For 15 crystals that contain strontium, I calculated the effective electron mass and effective hole mass with PBE as implemented in Quantum ESPRESSO. The results are collected in the following table.

```
crystal               electron mass (mₑ)  hole mass (mₑ)
SrH2 (Pnma)                         0.62           3.692
BaSrSnPbO6 (P3m1)                   0.46           2.480
Sr2Pt3O8 (R-3m)                     2.08           2.208
SrCaZr2Nb4O16 (C2)                  1.21           1.923
Ba3SrCl4F4 (I4mm)                   0.60           1.850
SrLi2TaNbO7 (P4/mmm)                0.43           1.812
Ba2SrTi3O9 (Pm)                     0.83           1.480
BaSrZrSnO6 (Pmmm)                   0.40           1.211
SrCl2 (fluorite)                    0.39           1.114
BaSr3O4 (Pm-3m)                     0.52           0.893
Sr2H2BrCl (P4mm)                    0.58           0.859
Sr4Se3S (Pm-3m)                     0.40           0.452
SrCaTeS (R3m)                       0.39           0.417
SrPbO2 (P4/mmm)                     0.12           0.120
SrMg2Bi2 (P-3m1)                    0.03           0.082
```

Looking at the effective electron masses and effective hole masses together, a larger effective electron mass is mostly accompanied by a larger effective hole mass. For Ba2SrTi3O9 and BaSrSnPbO6, the trend is reversed: Ba2SrTi3O9 has the larger effective electron mass of the two (0.83 mₑ and 0.46 mₑ), but the effective hole mass of Ba2SrTi3O9 (1.480 mₑ) is smaller than that of BaSrSnPbO6 (2.480 mₑ). Sr2Pt3O8 has the largest effective electron mass in the table, at 2.08 mₑ, while the smallest effective electron mass, 0.03 mₑ, belongs to SrMg2Bi2.